### Results for point defects in crystals that contain aluminium: maximum atomic spin moment and gap between filled and empty levels

The table lists maximum atomic spin moment and gap between filled and empty levels for 7 point defects in crystals that contain aluminium. I calculated every value with HISS, running the unnamed code.

\begin{tabular}{lrrrr}
\hline
crystal & crystal structure & defect & max. spin moment of an atom (μB) & gap between filled and empty levels (eV) \\
\hline
AlN & wurtzite & Li-doped, cell of 72 atoms & 0.6 & 0.00 \\
AlGaPN & Pmn2\_1 & 12.5\% Mn & 3.9 & 0.52 \\
AlAgO2 & Pna2\_1 & Zn-doped, cell of 32 atoms & 0.5 & 1.33 \\
AlWO4 & C2/m & Br-doped, cell of 36 atoms & 0.2 & 1.53 \\
YAlO3 & Pnma & 4.17\% P & 0.4 & 2.49 \\
BaLaAlS4 & P2\_1/m & Gd-doped, cell of 28 atoms & 7.0 & 3.05 \\
MgAl2O4 & Cmcm & Ni-doped, cell of 70 atoms & 0.9 & 3.53 \\
\hline
\end{tabular}

No clear link shows up between the maximum atomic spin moment and the gap between filled and empty levels in this set. Ni-doped MgAl2O4 has the largest gap between filled and empty levels in the table, at 3.53 eV, and Li-doped AlN the smallest, at 0.00 eV.